### Maximum atomic spin moment and gap between filled and empty levels of lead-doped crystals

The table lists the maximum atomic spin moment and gap between filled and empty levels of 9 lead-doped crystals, calculated with r2SCAN+rVV10 in the unnamed plane-wave code.

```
crystal     crystal structure                      defect  max. spin moment of an atom (μB)  gap between filled and empty levels (eV)
SrCaSb                 I4/mmm  Pb-doped, cell of 30 atoms                             0.031                                     0.000
Ga2InP3                 I-4m2  Pb-doped, cell of 30 atoms                             0.099                                     0.170
LaGaO3                   R-3c  Pb-doped, cell of 40 atoms                             0.209                                     0.304
ScVO4                  I4_1/a  Pb-doped, cell of 24 atoms                             0.215                                     0.000
K2Al2Sb2O7              P-3m1  Pb-doped, cell of 26 atoms                             0.164                                     0.568
BN                   P6_3/mmc  Pb-doped, cell of 48 atoms                             0.170                                     0.000
AgGaS2                  I-42d  Pb-doped, cell of 64 atoms                             0.137                                     0.117
Mg2InAgTe4              I-42m  Pb-doped, cell of 40 atoms                             0.125                                     0.126
YGaO3                  P6_3cm  Pb-doped, cell of 30 atoms                             0.208                                     0.154
```

The 4 crystals that contain oxygen have a mean gap between filled and empty levels of 0.257 eV, the others one of 0.083 eV. No clear connection between the maximum atomic spin moment and the gap between filled and empty levels appears in these data.